Calculated values of the Poisson's ratio and band gap follow for 13 crystals of space group Cmmm that contain magnesium. The method is PBEsol, and the program is VASP.

| crystal | Poisson's ratio | band gap (eV) |
|---|---|---|
| Mg3PbSe2S2 | 0.263 | 1.142 |
| Mg7ZnSe8 | 0.235 | 0.944 |
| MgAl3 | 0.285 | 0.000 |
| Mg3ZnO4 | 0.236 | 3.316 |
| MgCoF4 | 0.327 | 0.229 |
| MgCdF4 | 0.351 | 4.061 |
| MgMnF4 | 0.336 | 2.183 |
| Li5Mg3 | 0.299 | 0.000 |
| Mg3ZnSe4 | 0.259 | 0.374 |
| Mg3ZnS2O2 | 0.234 | 2.163 |
| Mg5ZnSe6 | 0.232 | 0.636 |
| MgNiF4 | 0.319 | 1.253 |
| MgZnO2 | 0.376 | 1.941 |

The Poisson's ratio is almost equal for Mg3ZnO4 and Mg5ZnSe6, at 0.236 and 0.232. Their band gap differs clearly: 3.316 eV against 0.636 eV. The band gap does not follow the Poisson's ratio in any evident way in this table.